Using rVV10 in the unnamed code, we calculated the band gap, volume per atom and density of 9 crystals that contain hydrogen, and the results are collected in the table below. Mean atomic masses come straight from the formulae rather than from the calculations.

```
crystal,band gap (eV),volume per atom (Å³),mean atomic mass (u),density (g/cm³)
HCCl2 (P2_1/c),4.8,16.900,20.98,2.1
PbH9C3Cl (P2_1/m),3.3,11.578,20.55,2.9
H8Se3C16 (P2_12_12_1),2.4,11.688,16.19,2.3
H8C14N (C2/c),1.4,9.988,8.27,1.4
H2C9S2I2N2 (P-1),1.4,15.732,26.83,2.8
TeH5C9ClO (P-1),0.8,11.970,17.19,2.4
NiH12C12N2Cl4 (P-1),0.6,11.244,12.41,1.8
H9C14NO (P2_1/c),0.4,9.265,8.29,1.5
FePtH4O4 (P2/m),0.0,9.074,31.90,5.8
```

On the whole, crystals with a higher mean atomic mass also have a higher density, though the rule is not strict. One pair that breaks the pattern is HCCl2 and TeH5C9ClO. Although HCCl2 has a higher mean atomic mass (20.98 u, compared with 17.19 u for TeH5C9ClO), its density is lower (2.1 g/cm³, compared with 2.4 g/cm³). The volume per atom explains why HCCl2 falls behind TeH5C9ClO on density despite its heavier atoms. At 16.900 Å³ against 11.970 Å³, the extra room more than offsets the extra mass. The density spans the range from 1.4 g/cm³ for H8C14N to 5.8 g/cm³ for FePtH4O4.